The table below gives the electronic permittivity, density and static permittivity of 7 crystals that contain oxygen, as calculated with PBEsol in VASP.

```
crystal               electronic relative permittivity  density (g/cm³)  static relative permittivity
BaSrScTaO6 (F-43m)                                 4.9             6.71                            82
ZrHf2TiO8 (P1)                                     5.6             7.83                            22
InHO2 (Pmn2_1)                                     4.3             6.18                            13
KLiTa2O6 (C2)                                      3.8             6.08                            13
Cs3TaO8 (I-42m)                                    3.0             5.27                             9
Na2ScH4ClO4 (P4/nmm)                               2.6             2.09                             7
K2HBrO (P2_1/m)                                    2.6             2.60                             6
```

Crystals with a higher density tend, on the whole, to have a higher electronic permittivity as well. Of the crystals listed, 3 contain hydrogen. Their mean density is 3.62 g/cm³, compared with 6.47 g/cm³ for the others.